## Computed maximum atomic spin moment and maximum shift of a host atom of aluminium vacancies

Using the unnamed code and r2SCAN, the maximum atomic spin moment and maximum shift of a host atom were calculated for 8 aluminium vacancies. The results are tabulated below.

```
crystal     crystal structure                                      defect  max. spin moment of an atom (μB)  max. shift of a host atom (Å)
AlGa2N3                P6_3mc                Al vacancy, cell of 47 atoms                              0.60                           0.27
Al3Ga2InN6                 Pm  Al vacancy (site 2 of 3), cell of 23 atoms                              0.60                           0.29
ScAl2GaN4                  Pm  Al vacancy (site 2 of 2), cell of 31 atoms                              0.58                           0.36
ZnAl6SiN8                  Pm  Al vacancy (site 1 of 4), cell of 31 atoms                              0.57                           0.24
Al4GaInN6                  Cm  Al vacancy (site 3 of 4), cell of 23 atoms                              0.56                           0.23
AlGaO3                    R32                Al vacancy, cell of 39 atoms                              0.53                           0.25
Sr2AlMoO6               Fm-3m                Al vacancy, cell of 39 atoms                              0.28                           0.13
Al2S3                      Cc  Al vacancy (site 2 of 2), cell of 29 atoms                              0.22                           1.04
```

The maximum shifts of a host atom and maximum atomic spin moments listed here do not follow each other in any evident way. A mean maximum atomic spin moment of 0.58 μB is found for the 5 crystals that contain nitrogen, against 0.34 μB for all other entries.